### Data set on point defects in crystals that contain iron: change in volume per atom and distance to the site's neighbours

For 9 point defects in crystals that contain iron, the change in volume per atom and distance to the site's neighbours were computed with CHGNet 0.3.0 using the chgnet package, and the results are collected in the following table.

```
crystal,crystal structure,defect,change in volume (%),mean distance to neighbours (Å)
Fe2N,P-31m,5.56% Al,0.50,1.9205
FeNi3,Cu3Au type,"Cu-doped, cell of 32 atoms",0.13,2.4992
LaFe4P12,Im-3,12.5% Ru,1.48,2.3714
FePd3,Cu3Au type,"Co-doped, cell of 32 atoms",0.02,2.7480
Fe3Co4Ni5,Amm2,"Cu-doped, cell of 24 atoms",0.41,2.5185
LaFe4Sb12,Im-3,25% Co,-0.33,2.5638
FePt3,P4/mmm,"Cu-doped, cell of 32 atoms",-0.49,2.7331
MnIn2FeO6,P-6m2,4.17% Cl,3.16,2.4789
MnFeNi4Pd2,P4/mmm,"25% Cu, +0.5% biaxial strain in the (001) plane",-2.06,2.5358
```

The smallest distance to the site's neighbours was calculated for Fe2N with 5.56% Al, 1.9205 Å, whereas Co-doped FePd3 reaches the largest distance to the site's neighbours in the set, 2.7480 Å. When the crystals are compared in pairs, the one with the larger change in volume per atom usually has the smaller distance to the site's neighbours. Compare Co-doped FePd3 and MnFeNi4Pd2 with 25% Cu: the change in volume per atom is larger for Co-doped FePd3 (0.02 % against -2.06 %), whereas the distance to the site's neighbours of Co-doped FePd3 is larger (2.7480 Å against 2.5358 Å). This does not follow the tendency. Similarly, the results for MnIn2FeO6 with 4.17% Cl and Fe2N with 5.56% Al do not fit the tendency. With 3.16 % and 0.50 %, respectively, the change in volume per atom is larger for MnIn2FeO6 with 4.17% Cl, but the distance to the site's neighbours of MnIn2FeO6 with 4.17% Cl, 2.4789 Å, is larger than that of Fe2N with 5.56% Al, 1.9205 Å.